The distance to the site's neighbours and maximum gap near the Fermi level of point defects in crystals that contain selenium

For 12 point defects in crystals that contain selenium, the distance to the site's neighbours and maximum gap near the Fermi level were calculated with PBE+D3(BJ) using VASP 6.6.1, and the results are collected in the following table.

```
crystal,crystal structure,defect,mean distance to neighbours (Å),max. gap near the Fermi level (eV)
InBi3Se3S3,Cm,"I-doped, cell of 30 atoms",3.2769,0.460
Mo4SeS7,P3m1,14.3% As,2.6155,0.415
Al2SeS,P-6m2,"P-doped, cell of 32 atoms",2.3213,0.917
BiSb3Te3Se3,R3m,"S-doped, cell of 30 atoms",2.7045,0.288
Al4TeSe2S,P3m1,"Si-doped, +0.75% biaxial strain in the (0001) plane, cell of 32 atoms",2.4328,0.325
W3MoTe4Se4,P3m1,"P-doped, cell of 36 atoms",2.4276,0.217
Sn2SeS3,Cm,"Al-doped, cell of 24 atoms",2.4698,0.456
Mo2TeSe2S,P3m1,"Sb-doped, cell of 24 atoms",2.7787,0.258
HfSe2,CdI2 type,"5.56% N, −0.5% biaxial strain in the (0001) plane",2.0423,0.426
Ga2In6Se5S3,P3m1,5.56% Pb,2.7454,0.242
Zr2HfSe6,C2/m,"Bi-doped, cell of 36 atoms",2.8827,0.209
Sb2SeSI2,Pmn2_1,"Cd-doped, cell of 24 atoms",2.7180,1.453
```

The maximum gap near the Fermi level does not follow the distance to the site's neighbours in any evident way here. Among the crystals in the table, Cd-doped Sb2SeSI2 has the largest maximum gap near the Fermi level, at 1.453 eV, and Bi-doped Zr2HfSe6 the smallest, at 0.209 eV.